### Calculated density of states near the Fermi level and net spin moment per atom of films with (110) faces

The table below lists the density of states near the Fermi level and net spin moment per atom of 6 films with (110) faces, which we calculate with optB88-vdW in SIESTA. The crystal structures come from an earlier relaxation with PBE.

| crystal | crystal structure | film | DOS within 0.2 eV of the Fermi level (states/eV per atom) | net moment per atom (μB) |
|---|---|---|---|---|
| Co2RhRu(110) | P4/mmm | 7.4 Å | 1.718 | 0.724 |
| Fe(110) | bcc | 4.0 Å | 1.181 | 2.644 |
| FeRh(110) | CsCl type | 6.4 Å | 0.865 | 2.101 |
| MnFeNi2(110) | Pmmm | 8.3 Å | 0.754 | 1.968 |
| MnAl2Cu(110) | P4/mmm | 8.0 Å | 0.590 | 0.654 |
| Al2CoRh(110) | P4/mmm | 8.3 Å | 0.558 | 0.046 |

On the whole, the net spin moment per atom rises with the density of states near the Fermi level, with some exceptions. Co2RhRu(110) and FeRh(110) go against this tendency: Co2RhRu(110) has the higher density of states near the Fermi level (1.718 states/eV per atom against 0.865 states/eV per atom), yet its net spin moment per atom is smaller (0.724 μB against 2.101 μB).